For each of 7 sheets that contain sulfur, the table shows the energy above the bulk and band gap. These are calculated values (rVV10, VASP).

| crystal | form | energy above the bulk (J/m²) | band gap (eV) |
|---|---|---|---|
| CrCoS2Br2 | single layer | 0.3 | 0.0 |
| Fe2P2Se3S3 | single layer | 0.4 | 0.0 |
| ZrSeS | 2 layers | 0.4 | 0.7 |
| PtSn2Se3S3 | single layer | 0.4 | 0.9 |
| Pt2Sn2Se5S3 | 2 layers | 0.4 | 0.8 |
| GeSnSeS | single layer | 0.5 | 1.3 |
| SnS | single layer | 0.6 | 1.5 |

In the table, 4 crystals contain tin. Their mean band gap is 1.1 eV, compared with 0.2 eV for the rest. There is a clear tendency here. Where the energy above the bulk is higher, the band gap is usually larger too.